## Lattice parameter a and formation energy of crystals of space group R3m that contain bromine

The table below lists the lattice parameter a and formation energy of 11 crystals of space group R3m that contain bromine, all calculated with PBE+D3(BJ) in GPAW 26.7.0.

| crystal | a (Å) | formation energy (eV/atom) |
|---|---|---|
| ZnCdAsBr | 4.4146 | −0.27 |
| Cd2AsBr | 4.4641 | −0.32 |
| Pt2PBr | 3.7892 | −0.21 |
| Zn2AsBr | 4.1242 | −0.35 |
| MgCuPBr | 3.7018 | −0.59 |
| AlCuAsBr | 3.7561 | −0.07 |
| AlAuPBr | 3.7344 | −0.25 |
| NiBrCl | 3.5504 | −0.65 |
| TaAsBr | 3.4443 | −0.40 |
| CaMgPBr | 4.0500 | −1.40 |
| Mg2BiBr | 4.7973 | −0.48 |

The lattice parameter a ranges from 3.4443 Å for TaAsBr up to 4.7973 Å for Mg2BiBr. If you sort the crystals by formation energy, the lattice parameter a jumps around without any clear trend.